Below you will find 11 crystals of space group P-43m. Their band gap and volume per atom were computed with PBEsol in ABINIT.

```
crystal      band gap (eV)  volume per atom (Å³)
GaAl3N4               3.32                10.757
ScGa3N4               2.37                12.076
Sc3GaN4               1.97                13.486
Al3BP4                0.99                17.982
Mg4Cu4Sn3Sb           0.00                19.389
Mg4AgAu3Sb4           0.00                22.488
Al4Sb3N               0.00                22.877
Ga4Sb3N               0.00                23.286
Ti3SiGe4              0.00                23.662
Ta3SiGe4              0.00                23.745
In4Sb3N               0.00                28.738
```

If you compare pairs of crystals, the one with the larger band gap mostly has the smaller volume per atom. Among these crystals, In4Sb3N has the largest volume per atom (28.738 Å³) and GaAl3N4 the smallest (10.757 Å³).